## Calculated volume per atom, effective hole mass, density and formation energy of crystals that contain germanium

Below are 20 crystals that contain germanium. For each, volume per atom, effective hole mass, density and formation energy were calculated with rev-vdW-DF2, using Quantum ESPRESSO.

| crystal | structure | volume per atom (Å³) | hole mass (mₑ) | density (g/cm³) | formation energy (eV/atom) |
|---|---|---|---|---|---|
| Ge2As2Te5 | P-3m1 | 27.61 | 0.070 | 6.2 | -0.03 |
| GeBi2Sb2Te7 | P-3m1 | 32.67 | 0.075 | 6.9 | -0.17 |
| GeBi4Te7 | P-3m1 | 33.34 | 0.080 | 7.5 | -0.21 |
| GeBi3SbTe7 | P3m1 | 32.93 | 0.080 | 7.2 | -0.18 |
| GeBi2Te4 | R-3m | 32.42 | 0.086 | 7.3 | -0.19 |
| Ge4Te2SeS | P2_1/m | 24.62 | 0.144 | 5.5 | -0.19 |
| YGe2SbTe5 | P3m1 | 30.27 | 0.152 | 6.1 | -0.47 |
| ScGe2BiTe5 | P3m1 | 29.69 | 0.172 | 6.4 | -0.44 |
| Ge3Te2Se | P3m1 | 26.05 | 0.223 | 5.9 | -0.15 |
| GeSnSe2 | Pmn2_1 | 25.35 | 0.231 | 5.7 | -0.36 |
| GePbSeS | Pm | 25.37 | 0.314 | 6.4 | -0.41 |
| Ge2SeS | Pmc2_1 | 22.17 | 0.443 | 4.8 | -0.32 |
| GeSeS | P2_1/c | 25.92 | 0.453 | 3.9 | -0.30 |
| Ge4TeSeS2 | Cm | 23.57 | 0.503 | 4.9 | -0.25 |
| Y2Ge2Te5 | P-3m1 | 30.90 | 0.624 | 5.7 | -0.80 |
| Ge2NCl | Pmn2_1 | 17.80 | 0.785 | 4.5 | -0.25 |
| Ge3Cl8 | P2_1/c | 24.30 | 1.488 | 3.1 | -0.87 |
| Ge3SnBr8 | P-6m2 | 32.82 | 1.684 | 4.1 | -0.71 |
| Ge3SnCl8 | P-6m2 | 28.61 | 2.346 | 3.0 | -0.82 |
| GeF2 | P2_12_12_1 | 15.78 | 2.438 | 3.9 | -2.15 |

GeF2 has the largest effective hole mass in the table, 2.438 mₑ. The smallest effective hole mass belongs to Ge2As2Te5, with 0.070 mₑ. Sorted by effective hole mass, the crystals show a mostly falling density. A crystal with a larger effective hole mass usually has a lower density. GePbSeS and Ge4Te2SeS break the trend. The effective hole mass is larger for GePbSeS (0.314 mₑ) than for Ge4Te2SeS (0.144 mₑ). The density is higher for GePbSeS (6.4 g/cm³) than for Ge4Te2SeS (5.5 g/cm³). 3 crystals contain chlorine. Their mean effective hole mass is 1.540 mₑ. For the others it is 0.457 mₑ.